Mean nearest-neighbour distance, band gap and density for a set of crystals of space group I4/mcm

We report the mean nearest-neighbour distance, band gap and density of 10 crystals of space group I4/mcm, calculated at the PBE level with Quantum ESPRESSO 7.5. The formula alone determines the mean atomic mass listed in the table.

| crystal | mean atomic mass (u) | mean nearest-neighbour distance (Å) | band gap (eV) | density (g/cm³) |
|---|---|---|---|---|
| BaZrO3 | 55 | 2.28 | 3.17 | 6.06 |
| KSn2Cl5 | 57 | 2.77 | 3.00 | 3.20 |
| LuYO3 | 62 | 2.17 | 2.65 | 7.57 |
| CsPbF3 | 79 | 2.60 | 3.14 | 5.70 |
| Zr2Ga | 84 | 2.83 | 0.00 | 6.82 |
| KSn2Br5 | 85 | 2.93 | 2.37 | 4.17 |
| In2Ni | 96 | 2.75 | 0.00 | 8.36 |
| KSn2I5 | 114 | 3.16 | 1.51 | 4.64 |
| Ta5Si3 | 124 | 2.57 | 0.00 | 12.81 |
| Ta2Co | 140 | 2.57 | 0.00 | 14.99 |

Down the group in the series KSn2Cl5 3.00 eV, KSn2Br5 2.37 eV, KSn2I5 1.51 eV, band gap falls at each step. In general, band gap falls as mean atomic mass rises in this set. An exception is KSn2I5, whose mean atomic mass of 114 u exceeds that of Zr2Ga (84 u), yet whose band gap (1.51 eV) is larger than that of Zr2Ga (0.00 eV). With a mean atomic mass of 84 u, Zr2Ga is close to KSn2Br5 (85 u). Their band gaps, however, are 0.00 eV and 2.37 eV.